For 9 films with (100) faces the calculated minimum direct gap, electron affinity and surface energy are given below. The calculations used PBE and were run in Quantum ESPRESSO.

```
crystal	crystal structure	film	minimum direct gap (eV)	electron affinity (eV)	surface energy (J/m²)
Rb2S3(100)	Cmc2_1	7.6 Å	1.643	2.712	0.181
SrZnPF(100)	P4/nmm	6.1 Å	0.934	3.060	0.737
MgCd4Te5(100)	Imm2	4.7 Å	2.082	3.427	0.185
AlGa4P5(100)	Imm2	3.9 Å	2.005	3.686	0.607
LuYV2O8(100)	I-4m2	3.6 Å	3.448	3.777	0.603
AlGa2SbP2(100)	I-4m2	8.1 Å	0.816	4.069	0.606
Si5Ge2C(100)	I-4	13.2 Å	0.465	4.417	1.326
GeSnO4(100)	Pmn2_1	7.7 Å	0.404	6.258	1.627
ZrGeO4(100)	Cmmm	13.2 Å	1.099	6.576	0.688
```

The surface energy is highest for GeSnO4(100), with 1.627 J/m², and lowest for Rb2S3(100), with 0.181 J/m². In most pairs of crystals, the one with the higher surface energy has the smaller minimum direct gap. Compare LuYV2O8(100) and Rb2S3(100): surface energy 0.603 J/m² and 0.181 J/m², minimum direct gap 3.448 eV and 1.643 eV. Here the crystal with the higher surface energy has the larger minimum direct gap, against the trend. The same kind of departure appears for ZrGeO4(100) and AlGa2SbP2(100). Here ZrGeO4(100) reaches a higher surface energy, 0.688 J/m² as opposed to 0.606 J/m², and still its minimum direct gap is larger, at 1.099 eV compared with 0.816 eV for AlGa2SbP2(100). AlGa4P5(100) and LuYV2O8(100) are almost equal in surface energy, at 0.607 J/m² and 0.603 J/m², but clearly apart in minimum direct gap, at 2.005 eV and 3.448 eV. The 3 crystals that contain germanium have a mean surface energy of 1.214 J/m², the others one of 0.486 J/m².